Calculated density and density of states near the Fermi level of crystals of space group I4/mmm

Below are 7 crystals of space group I4/mmm with their density and density of states near the Fermi level, calculated with PBE+D3(BJ) using the unnamed code.

| crystal | density (g/cm³) | DOS within 0.2 eV of the Fermi level (states/eV per atom) |
|---|---|---|
| MoN | 7.987 | 0.46 |
| ZnBi2 | 10.464 | 0.56 |
| CdBi2 | 10.527 | 0.57 |
| MgSe2 | 4.830 | 0.37 |
| PdBi2 | 12.068 | 0.40 |
| Ca2CuBr2O2 | 4.404 | 0.13 |
| AlPd5I2 | 8.653 | 0.40 |

The density mostly goes up with the density of states near the Fermi level. ZnBi2 and PdBi2 go against this. ZnBi2 has the higher density of states near the Fermi level (0.56 states/eV per atom against 0.40 states/eV per atom), yet its density is lower (10.464 g/cm³ against 12.068 g/cm³). Crystals that contain bismuth (3 of them) average 11.020 g/cm³ in density, against 6.469 g/cm³ for the remainder. The density is highest for PdBi2 (12.068 g/cm³) and lowest for Ca2CuBr2O2 (4.404 g/cm³).